The table covers 7 point defects in crystals that contain copper. Its columns give the distance to the site's neighbours, change in volume per atom and substitution energy, computed with PET-MAD-S 1.6+D3(BJ) in UPET.

```
crystal,crystal structure,defect,mean distance to neighbours (Å),change in volume (%),substitution energy (eV)
GaInCu2Se4,I-4,"Ge-doped, cell of 32 atoms",2.4560,0.4,1.649
Cu2ZnSnS4,I-4,"Pb-doped, cell of 32 atoms",2.7442,4.7,1.440
CdCu2SnSe4,I-42m,"As-doped, cell of 32 atoms",2.4496,-0.3,1.074
GaCuSe2,I-42d,"Au-doped, cell of 40 atoms",2.5632,1.1,0.890
GaCuTe2,I-42d,"Zn-doped, cell of 32 atoms",2.6127,-0.4,-0.070
InCuTe2,I-42d,"Cd-doped, cell of 32 atoms",2.8045,2.3,-0.357
CuAuO,Cmme,"Zn-doped, cell of 24 atoms",1.8700,-1.8,-1.258
```

Cd-doped InCuTe2 has the largest distance to the site's neighbours in the table, at 2.8045 Å. Zn-doped CuAuO has the smallest distance to the site's neighbours, at 1.8700 Å. Crystals with a larger change in volume per atom tend to have a larger distance to the site's neighbours as well. The rule is not strict. Compare Ge-doped GaInCu2Se4 and Zn-doped GaCuTe2. Ge-doped GaInCu2Se4 has the larger change in volume per atom, 0.4 % against −0.4 %. But its distance to the site's neighbours, 2.4560 Å, is smaller than the 2.6127 Å of Zn-doped GaCuTe2.